This table summarises the minimum optical phonon frequency, Debye temperature and elastic constant C13 of 9 crystals of two elements. Each value comes from a PET-OMat-S calculation run in UPET.

| crystal | structure | min. optical phonon at Γ (cm⁻¹) | elastic Debye temperature (K) | C13 (GPa) |
|---|---|---|---|---|
| FePd | WC type | 126 | 345.9 | 105.18 |
| Cu4W | I4/m | 129 | 246.5 | 144.36 |
| Ta2Ir | I4/mcm | 68 | 259.1 | 137.66 |
| PrY | R-3m | 58 | 183.2 | 17.80 |
| Tl4C3 | R-3m | -50 | 204.2 | 32.86 |
| Al3Fe4 | I4/mmm | 129 | 473.3 | 104.61 |
| Fe4W | I4/m | 154 | 381.6 | 117.70 |
| Co2Cu | I4/mmm | 164 | 429.0 | 151.24 |
| Ge4C | I-4m2 | 59 | 394.7 | 56.21 |

The highest Debye temperature in the table belongs to Al3Fe4, at 473.3 K, and the lowest to PrY, at 183.2 K. The minimum optical phonon frequency and the Debye temperature broadly move together: crystals with a higher minimum optical phonon frequency mostly show a higher Debye temperature.

For Cu4W and Ge4C the pattern is reversed: Cu4W has the higher minimum optical phonon frequency (129 cm⁻¹ vs 59 cm⁻¹) but the lower Debye temperature (246.5 K vs 394.7 K). The 3 crystals that contain iron have a mean Debye temperature of 400.3 K, compared with 286.1 K for the rest. A near-identical minimum optical phonon frequency, 58 cm⁻¹ for PrY and 59 cm⁻¹ for Ge4C, does not bring a similar Debye temperature. The values are 183.2 K and 394.7 K. Should any phonon frequency in the table be negative, it is to be read as imaginary, and the structure is then not stable in this form.